Calculated values (WC, FLEUR MaX-R8.1) of the band gaps for 11 crystals that contain beryllium follow. The geometries come from a prior relaxation with PBEsol. The mean atomic mass column follows directly from each formula.

| crystal | mean atomic mass (u) | band gap (eV) |
|---|---|---|
| Be3HgTe4 (P-43m) | 92.25 | 0.960 |
| ZnBeTe2 (P-4m2) | 82.40 | 1.609 |
| ZnBe3Cd2Te3Se3 (P31m) | 78.08 | 1.263 |
| TaBeSi (P6_3/mmc) | 72.68 | 0.000 |
| BeTe (NiAs type) | 68.31 | 0.000 |
| BeTe (rock salt) | 68.31 | 0.000 |
| Be2TeSe (P-4m2) | 56.15 | 1.717 |
| BeCo2Ge (Heusler) | 49.88 | 0.000 |
| BeSe (wurtzite) | 43.99 | 3.103 |
| BeCo (CsCl type) | 33.97 | 0.000 |
| BeF2 (P3_121) | 15.67 | 8.511 |

Mean atomic mass does not follow band gap in any clear way across these crystals.